This table records the volume per atom and minimum direct gap calculated for 11 crystals that contain germanium. GPAW was used with PBEsol throughout.

| crystal | structure | volume per atom (Å³) | minimum direct gap (eV) |
|---|---|---|---|
| CsGeI2Br | Pmmm | 37.613 | 1.7 |
| SiGeSeS3 | P1 | 23.561 | 2.1 |
| SiGe5 | P3m1 | 22.436 | 0.3 |
| SiGe4 | Imma | 22.345 | 0.2 |
| Li2CdGeS4 | Pmn2_1 | 21.105 | 2.3 |
| Si3GeO8 | R3m | 18.345 | 4.5 |
| TiPtGe | half-Heusler | 17.294 | 1.8 |
| HfGeSO2 | P4/mmm | 16.545 | 1.0 |
| Na4GeO3 | Cc | 15.358 | 2.1 |
| Sc2Ge2O7 | C2/m | 12.516 | 4.3 |
| Ge3SnO8 | P2/m | 10.119 | 1.1 |

Within this table, no clear connection was found between the minimum direct gap of a crystal and its volume per atom.